### Crystals that contain nitrogen: Fermi velocities

Below are 16 crystals that contain nitrogen with their Fermi velocities. The values come from LDA calculations in CP2K. Structural relaxation had been carried out beforehand with PBEsol. The mean atomic mass is fixed by the formula and is not an output of the calculations.

| crystal | mean atomic mass (u) | mean Fermi velocity (×10⁵ m/s) |
|---|---|---|
| HgSnN2 (P3m1) | 86.8 | 1.753 |
| TiAlN2 (P3m1) | 25.7 | 1.848 |
| ZrCrCN (P3m1) | 42.3 | 2.107 |
| ZrMoN2 (P-6m2) | 53.8 | 2.599 |
| TiAlN2 (P-4m2) | 25.7 | 3.095 |
| MoN (wurtzite) | 55.0 | 3.376 |
| TiMoN2 (P-3m1) | 43.0 | 3.712 |
| In2AsN (R3m) | 79.6 | 3.770 |
| MoN (zinc blende) | 55.0 | 3.974 |
| CrMoCN (P3m1) | 43.5 | 4.208 |
| TiVCN (P4/mmm) | 31.2 | 4.918 |
| TiVN2 (P4/mmm) | 31.7 | 5.158 |
| MoN (NiAs type) | 55.0 | 7.122 |
| TiN (rock salt) | 30.9 | 7.310 |
| ZrTiN2 (P4/mmm) | 41.8 | 7.555 |
| ZrN (rock salt) | 52.6 | 10.593 |

No clear link between the mean atomic mass and the Fermi velocity can be seen here. The mean atomic mass hardly differs between ZrCrCN and ZrTiN2 (42.3 u, 41.8 u), while the Fermi velocity does: 2.107 ×10⁵ m/s against 7.555 ×10⁵ m/s. Not every crystal here need be one that can be made, since some exist only on paper, and the calculations do not settle this.